Listed below are 12 crystals that contain antimony with their mean nearest-neighbour distance and effective electron mass. All values were calculated with r2SCAN+D3(BJ) in VASP.

```
crystal      structure  mean nearest-neighbour distance (Å)  electron mass (mₑ)
Sb4Se3S3        Pmc2_1                                2.583               0.353
SbSBr             Pnma                                2.633               0.419
Sb2Se3            Pnma                                2.647               0.368
BiSbTe3           C2/m                                3.042               0.117
Sb2S3             Pnma                                2.506               0.415
Al8Sb4As3P       I-4m2                                2.498               0.209
SbF5          P6_3/mmc                                1.859               0.766
Sb4Te4SeS           Cm                                2.876               0.137
Sb2Te2Se           R3m                                2.948               0.114
Bi5SbTe9            Cm                                3.075               0.125
SbI3Cl8            P-1                                2.423               2.062
Bi2Sb2Te5Se         Pm                                2.945               0.155
```

The largest mean nearest-neighbour distance in the table is found for Bi5SbTe9 (3.075 Å), and the smallest for SbF5 (1.859 Å). A tendency can be seen for the mean nearest-neighbour distance to be smaller where the effective electron mass is larger. This does not hold for SbSBr and Al8Sb4As3P. The effective electron mass of SbSBr is larger (0.419 mₑ against 0.209 mₑ), but its mean nearest-neighbour distance is larger, at 2.633 Å against 2.498 Å.